The table lists the band gaps of 9 crystals of three elements, calculated with PW91 in VASP. Structural relaxation preceded these calculations and was carried out with PBE. No calculation is involved in the mean atomic mass, which is determined by the formula.

\begin{tabular}{lrrr}
\hline
crystal & structure & band gap (eV) & mean atomic mass (u) \\
\hline
Nb2CN & P4/nmm & 0.000 & 53 \\
PbSO4 & Pmn2\_1 & 4.046 & 51 \\
Ca2In2O5 & Ima2 & 1.006 & 43 \\
LaIr2As2 & P4/nmm & 0.000 & 135 \\
YAlO3 & I4/mcm & 3.703 & 33 \\
BiSbSe3 & Pnma & 0.919 & 114 \\
Al5InN6 & P31m & 2.946 & 28 \\
GeSn4C3 & P-43m & 0.000 & 73 \\
CaZrTe3 & P6\_3/mmc & 0.000 & 103 \\
\hline
\end{tabular}

The mean band gap is 2.918 eV among the 3 crystals that contain oxygen and 0.644 eV among the others. Where the band gap is larger, the mean atomic mass is usually lower. The tendency does not hold for BiSbSe3 and Nb2CN. The band gap of BiSbSe3 is larger, 0.919 eV against 0.000 eV, but its mean atomic mass, 114 u, is higher than that of Nb2CN, 53 u.